**Films with (110) faces: computed work function and density of states near the Fermi level**

The following table holds the work function and density of states near the Fermi level of 11 films with (110) faces. All values come from calculations with PBE in CP2K. Before these calculations, we relax the crystal structures with PBEsol.

| crystal | crystal structure | film | work function (eV) | DOS within 0.2 eV of the Fermi level (states/eV per atom) |
|---|---|---|---|---|
| BaInCuH6(110) | F-43m | 10.8 Å | 3.792 | 0.170 |
| IrSnO4(110) | I4_1md | 6.9 Å | 6.329 | 0.388 |
| SrPdPtAs2(110) | P4/nmm | 4.4 Å | 3.725 | 0.590 |
| CoNiB2(110) | Amm2 | 6.2 Å | 5.337 | 0.481 |
| Ba3Sr(110) | Fm-3m | 6.8 Å | 2.445 | 1.460 |
| YVRu2(110) | P4/mmm | 6.5 Å | 3.687 | 0.850 |
| TiRu(110) | CsCl type | 6.5 Å | 4.625 | 0.718 |
| AlGaNi2(110) | – | 8 Å, Ga at the surface | 4.738 | 0.528 |
| Au(110) | fcc | 8.7 Å | 5.032 | 0.324 |
| ScHfCu2(110) | P4/mmm | 4.5 Å | 3.674 | 1.278 |
| NiW(110) | P4/mmm | 7.5 Å | 4.400 | 0.920 |

In most cases a higher density of states near the Fermi level comes with a smaller work function. A comparison of CoNiB2(110) and BaInCuH6(110) runs against this tendency. CoNiB2(110) has the higher density of states near the Fermi level of the two (0.481 states/eV per atom against 0.170 states/eV per atom), while its work function (5.337 eV) is larger than that of BaInCuH6(110) (3.792 eV).